For 19 crystals of space group R3m, volume per atom and minimum direct gap were computed with r2SCAN, using the unnamed plane-wave code, and are collected below. Mean atomic mass comes from the chemical formula, not from the calculations.

| crystal | mean atomic mass (u) | volume per atom (Å³) | minimum direct gap (eV) |
|---|---|---|---|
| YSc3BN5 | 30.46 | 10.82 | 1.5 |
| GaAlN2 | 31.18 | 10.90 | 3.2 |
| GaN | 41.87 | 11.37 | 2.2 |
| Si4SnC5 | 29.11 | 11.42 | 3.0 |
| TiSiC2 | 24.99 | 11.71 | 1.7 |
| HfSiC2 | 57.65 | 13.11 | 1.6 |
| ZnInTlO4 | 64.08 | 13.60 | 0.4 |
| ZnBe3Te2S2 | 51.47 | 19.77 | 2.1 |
| Si7Ge3 | 41.45 | 20.84 | 1.5 |
| Zn5Cd2S7 | 55.44 | 21.13 | 2.0 |
| ZnGaAsS | 60.52 | 21.27 | 1.5 |
| AlGaIn2P4 | 56.28 | 23.00 | 1.3 |
| Hf4SeS7 | 84.78 | 23.49 | 0.8 |
| Ga2In5P7 | 66.45 | 24.18 | 1.0 |
| GaIn4P5 | 68.39 | 24.66 | 0.9 |
| CdSnPb2Se4 | 120.18 | 27.23 | 0.5 |
| AlIn4As5 | 86.09 | 27.31 | 0.4 |
| ZnCd4Te3Se2 | 105.58 | 31.26 | 0.7 |
| MgCd4Te4Se | 106.33 | 33.62 | 1.0 |

On the whole, mean atomic mass and minimum direct gap move in opposite directions. Where the mean atomic mass is higher, the minimum direct gap is mostly smaller. Compared with ZnInTlO4, MgCd4Te4Se has a higher mean atomic mass, 106.33 u against 64.08 u, and nevertheless a larger minimum direct gap, 1.0 eV against 0.4 eV.